# Crystals of space group P6/mmm that contain molybdenum: computed volume per atom and density

For 17 crystals of space group P6/mmm that contain molybdenum, the volume per atom and density were computed with PBE in the unnamed code. The table shows them.

```
crystal,volume per atom (Å³),density (g/cm³)
MoH5,6.35,4.40
Cu4Mo,14.40,8.07
MoSi7,15.14,4.01
Mo3H,15.21,7.88
IrMo2,15.36,13.84
OsMo2,15.42,13.72
W2Mo,16.46,15.59
MoGe,17.55,7.97
Ir4Mo,18.02,15.94
Mo2Sn,18.05,9.53
NbMo3Te2,19.59,8.98
Zr2Mo,19.69,7.83
Mo2Te,20.46,8.64
In3Mo3Te,21.33,8.45
Cu5Mo,21.74,5.27
MoSi5,23.29,2.81
MoTeS4,27.01,3.60
```

The volume per atom does not follow the density in any clear way in this set. The relation used here: density equals mean atomic mass divided by volume per atom. With the mass in u and the volume in Å³, a factor of 1.6605 converts the result to g/cm³.